# Computed gap between filled and empty levels and maximum atomic spin moment across point defects in crystals that contain calcium

We calculated the gap between filled and empty levels and maximum atomic spin moment for 12 point defects in crystals that contain calcium using PBE in CP2K, and the results are gathered in the table. The crystal structures were relaxed beforehand with r2SCAN, a different method from the one used for the values here.

\begin{tabular}{lrrrr}
\hline
crystal & crystal structure & defect & gap between filled and empty levels (eV) & max. spin moment of an atom (μB) \\
\hline
CaCO3 & R-3c & Ca vacancy, cell of 39 atoms & 0.0 & 0.176 \\
CaH2 & Pnma & H interstitial, cell of 25 atoms & 0.3 & 0.248 \\
CaMg3H8 & Immm & H vacancy (next to 1 Ca, 1 H and 2 Mg), cell of 23 atoms & 0.2 & 0.404 \\
CaSeO4 & I4\_1/a & H-doped, cell of 24 atoms & 1.0 & 0.572 \\
CaTe2 & Pa-3 & As-doped, cell of 24 atoms & 0.0 & 0.596 \\
CaMgF4 & I4\_1md & Au-doped, cell of 24 atoms & 0.7 & 0.668 \\
CaF2 & fluorite & H interstitial, cell of 25 atoms & 3.4 & 0.712 \\
CaBr2 & P4\_2/mnm & Cu interstitial, cell of 25 atoms & 0.2 & 0.719 \\
Ca3CdO4 & Cmmm & P-doped, cell of 32 atoms & 0.0 & 0.731 \\
RbCa2AsSe & I-4m2 & P-doped, cell of 25 atoms & 0.0 & 0.773 \\
SrCaO2 & R-3m & P-doped, cell of 28 atoms & 0.0 & 0.778 \\
CaMo2PbO8 & I-4 & H interstitial, cell of 25 atoms & 0.4 & 0.872 \\
\hline
\end{tabular}

There is no clear trend linking the maximum atomic spin moment to the gap between filled and empty levels in this set.